**A survey of electron affinity, ionisation energy and minimum direct gap in films with (110) faces**

This table gathers the electron affinity, ionisation energy and minimum direct gap of 9 films with (110) faces, all computed at the AM05 level with SIESTA 5.4.2. The geometries were not optimised in these calculations but taken from an earlier relaxation with PBEsol.

```
crystal	crystal structure	film	electron affinity (eV)	ionisation energy (eV)	minimum direct gap (eV)
GeO2(110)	rutile	15.7 Å	6.34	7.6	1.29
Pb3Te2Se(110)	I4/mmm	12.7 Å	3.51	4.5	1.10
SiC(110)	zinc blende	10.8 Å, H-capped	3.29	5.0	1.79
SiGe(110)	C2/c	9.9 Å, H-capped	3.22	4.6	1.77
ScN(110)	rock salt	9.5 Å	2.58	2.9	0.70
LiAlH4(110)	P-43m	5.7 Å	2.32	6.8	4.80
Lu2Si2O7(110)	C2/m	10.6 Å	2.21	6.5	4.27
HfNF(110)	half-Heusler	5.4 Å	2.00	4.8	2.94
NaC(110)	I4_1/acd	11.8 Å	1.35	4.6	3.27
```

Of all the entries, LiAlH4(110) shows the largest minimum direct gap and ScN(110) the smallest: 4.80 eV against 0.70 eV. A larger minimum direct gap usually goes along with a smaller electron affinity, although the pattern is not strict. One departure from the rule concerns GeO2(110) and ScN(110). Although GeO2(110) has the larger minimum direct gap (1.29 eV, compared with 0.70 eV), its electron affinity of 6.34 eV is larger than the 2.58 eV of ScN(110). One more counterexample is found in LiAlH4(110) and HfNF(110). Even though LiAlH4(110) has the larger minimum direct gap of the two (4.80 eV versus 2.94 eV), the electron affinity of LiAlH4(110) is larger, at 2.32 eV compared with 2.00 eV.